The density of states near the Fermi level and Fermi velocity in this table belong to 13 crystals of three elements and result from calculations with LDA in Quantum ESPRESSO 7.5. The crystal structures were relaxed with PBE before these calculations. Unlike the other columns, the mean atomic mass comes from the chemical formula, not from a calculation.

| crystal | structure | DOS within 0.2 eV of the Fermi level (states/eV per atom) | mean atomic mass (u) | mean Fermi velocity (×10⁵ m/s) |
|---|---|---|---|---|
| Mn2CrCo | Pmm2 | 1.2 | 55.2 | 2.681 |
| VCrH | Cm | 0.6 | 34.6 | 2.792 |
| FeNiIr2 | P4/mmm | 1.3 | 124.7 | 3.018 |
| MnFeNi2 | P4/mmm | 0.9 | 57.0 | 3.077 |
| TaCrN2 | P3m1 | 0.5 | 65.2 | 3.142 |
| Co2PtRh | R-3m | 1.3 | 104.0 | 3.259 |
| CoMoP2 | P-3m1 | 0.6 | 54.2 | 3.900 |
| TiCrN2 | P4/mmm | 0.5 | 32.0 | 4.127 |
| MoSiGe | I4mm | 0.2 | 65.6 | 4.197 |
| HfWC2 | R-3m | 0.3 | 96.6 | 5.985 |
| TiWN2 | R-3m | 0.5 | 64.9 | 6.007 |
| WMoN2 | P-3m1 | 0.4 | 77.0 | 7.224 |
| MgPtSb | half-Heusler | 0.4 | 113.7 | 7.668 |

You can see a tendency for the density of states near the Fermi level to be lower where the Fermi velocity is higher. Compare Co2PtRh and VCrH: the Fermi velocity is 3.259 ×10⁵ m/s for Co2PtRh and 2.792 ×10⁵ m/s for VCrH, while the density of states near the Fermi level is 1.3 states/eV per atom and 0.6 states/eV per atom. So Co2PtRh has the higher Fermi velocity but a higher density of states near the Fermi level. Compare WMoN2 and MoSiGe as well. Of the two, WMoN2 shows the higher Fermi velocity, 7.224 ×10⁵ m/s against 4.197 ×10⁵ m/s, and still its density of states near the Fermi level of 0.4 states/eV per atom is higher than the 0.2 states/eV per atom of MoSiGe.